Computed density of states near the Fermi level and maximum atomic spin moment of selected crystals that contain lead

Values of density of states near the Fermi level and maximum atomic spin moment were computed with LDA in FLEUR for 7 crystals that contain lead. They are listed below. All structures used here had previously been relaxed with PBE. The mean atomic mass given in the table is obtained from the formula, not from the calculations.

```
crystal             DOS within 0.2 eV of the Fermi level (states/eV per atom)  mean atomic mass (u)  max. spin moment of an atom (μB)
YCoPb5 (P4/mmm)                                                          0.69                   169                               0.5
NdSn2Pb (P4/mmm)                                                         3.87                   147                               3.4
Mn2CdFe4Pb (R-3m)                                                        1.45                    82                               2.5
Mn2Al2GaPb (P4mm)                                                        0.40                    73                               2.0
TiPbN2 (P-6m2)                                                           0.89                    71                               0.4
NbRuPb2O6 (I4/m)                                                         0.47                    70                               0.4
TiNbPb2O6 (P4/mmm)                                                       0.25                    65                               0.0
```

Crystals with a higher mean atomic mass mostly also have a larger maximum atomic spin moment. YCoPb5 has a higher mean atomic mass than Mn2CdFe4Pb (169 u against 82 u), but its maximum atomic spin moment is smaller (0.5 μB against 2.5 μB). The maximum atomic spin moment is largest for NdSn2Pb (3.4 μB) and smallest for TiNbPb2O6 (0.0 μB).